### The defect formation energy and outward shift of the neighbours of point defects in crystals that contain zinc

This table gives calculated values of the defect formation energy and outward shift of the neighbours for 16 point defects in crystals that contain zinc. The calculations were carried out with PET-OMAD-S in UPET.

| crystal | crystal structure | defect | defect formation energy (eV) | mean outward shift of neighbours (Å) |
|---|---|---|---|---|
| ZnPd6Pb | P4/mmm | Zn-on-Pd antisite (site 2 of 2), cell of 32 atoms | -0.8 | 0.0 |
| Mg3ZnN | Pm-3m | N-on-Zn antisite, cell of 40 atoms | -0.4 | 0.0 |
| Li6ZnAg | R-3m | Ag-on-Zn antisite, cell of 32 atoms | -0.2 | 0.0 |
| Zn3BeCd4Te8 | Pm | Zn-on-Cd antisite (site 2 of 4), cell of 32 atoms | -0.1 | -0.1 |
| Zn3SeS2 | C222_1 | Se-on-S antisite (site 2 of 2), cell of 24 atoms | 0.3 | 0.1 |
| CaZn2Si2 | Imm2 | Si vacancy (4-fold site), cell of 24 atoms | 0.5 | 0.0 |
| ZnAu | CsCl type | Zn vacancy, cell of 31 atoms | 0.8 | -0.1 |
| ZnCu7 | P2/m | Cu vacancy (site 3 of 5), cell of 31 atoms | 1.2 | 0.0 |
| HgZnTe2 | P3m1 | Hg-on-Te antisite (next to 3 Hg and 1 Zn), cell of 36 atoms | 1.4 | -0.1 |
| KZnBi | P4/nmm | Zn-on-Bi antisite, cell of 24 atoms | 1.4 | 0.0 |
| Zn6TeSe3S2 | P3m1 | Zn vacancy (site 5 of 6), cell of 35 atoms | 1.5 | -0.2 |
| Ti2ZnSn | Pmmm | Zn vacancy, cell of 31 atoms | 2.0 | 0.0 |
| ZnCd3Se4 | P-43m | Se vacancy, cell of 31 atoms | 2.5 | -0.3 |
| CdZnS2 | R3m | S vacancy (next to 4 Zn), cell of 31 atoms | 3.6 | -0.1 |
| MgZn3S4 | P3m1 | S vacancy (site 3 of 4), +1% biaxial strain in the (0001) plane, cell of 31 atoms | 3.8 | -0.2 |
| Zn6TeSeS4 | P3m1 | S vacancy (site 1 of 4), cell of 35 atoms | 3.9 | -0.4 |

The highest defect formation energy in the table belongs to the S vacancy in Zn6TeSeS4 (3.9 eV), while the Zn-on-Pd antisite in ZnPd6Pb has the lowest (-0.8 eV). As a rule, though not without exceptions, the crystals whose defect formation energy is higher are those whose outward shift of the neighbours is smaller. Not every pair follows this rule. With 1.4 eV against -0.1 eV, the Zn-on-Bi antisite in KZnBi has a higher defect formation energy than the Zn-on-Cd antisite in Zn3BeCd4Te8, but its outward shift of the neighbours is larger: 0.0 Å compared with -0.1 Å. If the table is divided into the 5 crystals that contain sulfur and the others, the mean defect formation energy of the two groups is 2.6 eV and 0.8 eV respectively. All defects considered here are neutral. Their energies are given for atoms exchanged with the pure elements.